**Crystals of three elements: basal-plane phonon-limited resistivity at 300 K, basal-plane product of resistivity and mean free path, volume per atom and formation energy from calculations**

For 9 crystals of three elements we calculated the basal-plane phonon-limited resistivity at 300 K, basal-plane product of resistivity and mean free path, volume per atom and formation energy with r2SCAN in the unnamed plane-wave code, and the table collects the results.

```
crystal   structure  basal-plane phonon-limited resistivity at 300 K (μΩ cm)  basal-plane product of resistivity and mean free path (×10⁻¹⁶ Ω m²)  volume per atom (Å³)  formation energy (eV/atom)
VW2N3           R32                                                     19.5                                                                  7.1                 9.642                      -0.645
Cu2SnSb       P-6m2                                                      9.4                                                                  9.5                18.992                       0.012
Nb2GaC          R3m                                                     15.0                                                                  9.8                14.407                      -0.632
Al3CuRu2     P4/mmm                                                      6.5                                                                 11.0                13.198                      -0.638
Ti3Rh2Mo     P4/mmm                                                     24.8                                                                 11.5                15.036                      -0.655
MgNbPt2      P4/mmm                                                     11.2                                                                 12.9                15.825                      -0.810
Zr2GaSb3      P-4m2                                                     22.5                                                                 16.1                22.609                      -0.664
Sc3Sb2S       P-3m1                                                     33.9                                                                 20.2                22.676                      -1.423
InNi2Cu      P4/mmm                                                     10.5                                                                 20.4                12.908                      -0.053
```

- The basal-plane phonon-limited resistivity at 300 K is highest for Sc3Sb2S (33.9 μΩ cm) and lowest for Al3CuRu2 (6.5 μΩ cm).
- As a rough pattern, crystals with a higher basal-plane phonon-limited resistivity at 300 K tend to have a lower formation energy, though not every pair follows it.
- Not every pair fits. For VW2N3 the basal-plane phonon-limited resistivity at 300 K is 19.5 μΩ cm and for MgNbPt2 it is 11.2 μΩ cm, so VW2N3 is ahead there. Its formation energy, however, is higher: -0.645 eV/atom for VW2N3, -0.810 eV/atom for MgNbPt2.
- The same thing happens with InNi2Cu and Al3CuRu2. InNi2Cu has a higher basal-plane phonon-limited resistivity at 300 K than Al3CuRu2 (10.5 μΩ cm versus 6.5 μΩ cm), and still its formation energy is higher, -0.053 eV/atom compared with -0.638 eV/atom.
- Averaged over the 3 crystals that contain copper, the basal-plane phonon-limited resistivity at 300 K is 8.8 μΩ cm. Over the remaining crystals it is 21.1 μΩ cm.